**Crystals that contain nickel, calculated mean nearest-neighbour distance and formation energy**

Calculated with LDA in SIESTA 5.4.2: mean nearest-neighbour distance and formation energy for 10 crystals that contain nickel.

```
crystal             mean nearest-neighbour distance (Å)  formation energy (eV/atom)
In2NiCu (P2/m)                                    2.577                      -0.107
Al6Co2Ni (P-3m1)                                  2.403                      -0.376
NiW2 (fluorite)                                   2.454                       0.813
Li4Mn3NiO8 (R-3m)                                 1.959                      -2.066
NiAu (R-3m)                                       2.625                       0.235
NiRu (Pmm2)                                       2.474                       0.097
Ni3Ge (Cu3Au type)                                2.475                      -0.332
HfTi2NiSi4 (Pm)                                   2.410                      -0.610
Ni3PtSi2Ge2 (Pm)                                  2.308                      -0.472
In2NiAg (P2/m)                                    2.635                      -0.064
```

Of all entries, NiW2 has the highest formation energy, 0.813 eV/atom, and Li4Mn3NiO8 the lowest formation energy, -2.066 eV/atom. Formation energy tends to be higher where mean nearest-neighbour distance is larger. One exception: the mean nearest-neighbour distance of In2NiCu is larger than that of NiW2, 2.577 Å against 2.454 Å, yet its formation energy, -0.107 eV/atom, is lower than 0.813 eV/atom.